**Computed Young's modulus, volume per atom, formation energy and bulk modulus for crystals that contain mercury**

Below are 10 crystals that contain mercury, each with its Young's modulus, volume per atom, formation energy and bulk modulus as calculated with MACE-MPA-0 in MACE.

```json
[
  {"crystal": "GaHgS2Cl", "structure": "P2/m", "Young's modulus (GPa)": 32.2, "volume per atom (Å³)": 24.94, "formation energy (eV/atom)": -0.383, "bulk modulus (GPa)": 42.3},
  {"crystal": "Mn5HgTe6", "structure": "P3m1", "Young's modulus (GPa)": 33.5, "volume per atom (Å³)": 34.00, "formation energy (eV/atom)": -0.141, "bulk modulus (GPa)": 40.0},
  {"crystal": "Hg4Se3S", "structure": "Cm", "Young's modulus (GPa)": 33.8, "volume per atom (Å³)": 30.07, "formation energy (eV/atom)": -0.191, "bulk modulus (GPa)": 41.2},
  {"crystal": "MgZnHg2Te4", "structure": "Pmm2", "Young's modulus (GPa)": 38.8, "volume per atom (Å³)": 34.60, "formation energy (eV/atom)": -0.427, "bulk modulus (GPa)": 36.5},
  {"crystal": "Mg3Hg3Se5S", "structure": "P31m", "Young's modulus (GPa)": 41.4, "volume per atom (Å³)": 28.41, "formation energy (eV/atom)": -0.732, "bulk modulus (GPa)": 44.0},
  {"crystal": "Cu4Hg2GePbSe2S6", "structure": "Cm", "Young's modulus (GPa)": 45.5, "volume per atom (Å³)": 22.52, "formation energy (eV/atom)": -0.228, "bulk modulus (GPa)": 55.4},
  {"crystal": "Hg2SeS", "structure": "R-3m", "Young's modulus (GPa)": 49.6, "volume per atom (Å³)": 23.26, "formation energy (eV/atom)": -0.011, "bulk modulus (GPa)": 59.9},
  {"crystal": "MgHgO2", "structure": "P3m1", "Young's modulus (GPa)": 54.5, "volume per atom (Å³)": 15.01, "formation energy (eV/atom)": -1.493, "bulk modulus (GPa)": 84.0},
  {"crystal": "Al4NiHg", "structure": "R-3m", "Young's modulus (GPa)": 96.7, "volume per atom (Å³)": 17.70, "formation energy (eV/atom)": -0.186, "bulk modulus (GPa)": 81.9},
  {"crystal": "HgAs2O6", "structure": "P-31m", "Young's modulus (GPa)": 106.8, "volume per atom (Å³)": 12.11, "formation energy (eV/atom)": -1.184, "bulk modulus (GPa)": 130.5}
]
```

The volume per atom ranges from 12.11 Å³ for HgAs2O6 to 34.60 Å³ for MgZnHg2Te4. The table shows a tendency for the volume per atom to decrease as the bulk modulus increases. The tendency does not hold between Mg3Hg3Se5S and GaHgS2Cl: the bulk modulus is 44.0 GPa for Mg3Hg3Se5S and 42.3 GPa for GaHgS2Cl, but the volume per atom is 28.41 Å³ for Mg3Hg3Se5S and 24.94 Å³ for GaHgS2Cl, so Mg3Hg3Se5S has the larger volume per atom.